Table of defect formation energy and outward shift of the neighbours for point defects in crystals that contain manganese

Each of the 10 point defects in crystals that contain manganese in the table was calculated with PET-OMat-S in UPET, and the columns give the defect formation energy and outward shift of the neighbours that came out.

```
crystal   crystal structure                                       defect  defect formation energy (eV)  mean outward shift of neighbours (Å)
MnFePd6               Fm-3m                 Fe vacancy, cell of 31 atoms                          1.53                                   0.0
Mn2RuSi               F-43m                 Si vacancy, cell of 31 atoms                          3.74                                   0.0
Ta2V3Mn                R-3m                 Ta vacancy, cell of 23 atoms                          4.78                                   0.0
MnCoB2                I-4m2          Co-on-Mn antisite, cell of 32 atoms                          0.52                                   0.0
SrMn2P2               P-3m1                  P vacancy, cell of 29 atoms                          3.90                                   0.0
MnFeNiPt               P4mm                 Mn vacancy, cell of 31 atoms                          1.32                                   0.0
MnAlGe               P4/nmm          Al-on-Ge antisite, cell of 24 atoms                          0.12                                   0.0
Mn6SnBi               P-6m2  Mn vacancy (10-fold site), cell of 23 atoms                          1.05                                   0.0
Mn3P2                  C2/m  Mn vacancy (11-fold site), cell of 29 atoms                          0.31                                   0.0
MnIrSb         half-Heusler                 Ir vacancy, cell of 23 atoms                          1.28                                  −0.1
```

The highest defect formation energy belongs to the Ta vacancy in Ta2V3Mn (4.78 eV), the lowest defect formation energy to the Al-on-Ge antisite in MnAlGe (0.12 eV). In this table the outward shift of the neighbours and the defect formation energy show no clear relation to each other. All defects here carry no charge. Their energies are given for atoms exchanged with the pure elements.